The values in the following table are the density of states near the Fermi level and maximum atomic spin moment of 7 point defects in crystals that contain oxygen. I obtained them from PBEsol calculations carried out in SIESTA. Before these calculations I relaxed the crystal structures with a different method, r2SCAN.

```json
[
  {"crystal": "Ba3FeBi2O9", "crystal structure": "P-3m1", "defect": "O vacancy (next to 1 Fe), cell of 29 atoms", "DOS within 0.4 eV of the Fermi level (states/eV per atom)": 0.10, "max. spin moment of an atom (μB)": 3.563},
  {"crystal": "Ba2NbFeO6", "crystal structure": "P4/mmm", "defect": "4.17% Cl", "DOS within 0.4 eV of the Fermi level (states/eV per atom)": 0.22, "max. spin moment of an atom (μB)": 3.559},
  {"crystal": "NbCrO4", "crystal structure": "I-4m2", "defect": "12.5% N", "DOS within 0.4 eV of the Fermi level (states/eV per atom)": 0.34, "max. spin moment of an atom (μB)": 2.408},
  {"crystal": "TaNbV2O8", "crystal structure": "Cmm2", "defect": "O vacancy (site 1 of 4), cell of 23 atoms", "DOS within 0.4 eV of the Fermi level (states/eV per atom)": 0.40, "max. spin moment of an atom (μB)": 2.240},
  {"crystal": "Mn2ZnO6", "crystal structure": "P-31m", "defect": "Mn vacancy, cell of 26 atoms", "DOS within 0.4 eV of the Fermi level (states/eV per atom)": 0.40, "max. spin moment of an atom (μB)": 2.056},
  {"crystal": "VO2", "crystal structure": "P4_2/mnm", "defect": "Bi-doped, cell of 24 atoms", "DOS within 0.4 eV of the Fermi level (states/eV per atom)": 0.44, "max. spin moment of an atom (μB)": 1.042},
  {"crystal": "Cu3Sn4O12", "crystal structure": "Im-3", "defect": "25% Ge", "DOS within 0.4 eV of the Fermi level (states/eV per atom)": 0.34, "max. spin moment of an atom (μB)": 0.167}
]
```

I find the highest density of states near the Fermi level for Bi-doped VO2 and the lowest for the O vacancy in Ba3FeBi2O9, at 0.44 states/eV per atom and 0.10 states/eV per atom respectively. Where one crystal has a larger maximum atomic spin moment than another, its density of states near the Fermi level is usually lower. The tendency does not hold for the O vacancy in TaNbV2O8 and Cu3Sn4O12 with 25% Ge: with 2.240 μB the maximum atomic spin moment of the O vacancy in TaNbV2O8 is larger than the 0.167 μB of Cu3Sn4O12 with 25% Ge, while the density of states near the Fermi level of the O vacancy in TaNbV2O8, 0.40 states/eV per atom, is higher than that of Cu3Sn4O12 with 25% Ge, 0.34 states/eV per atom.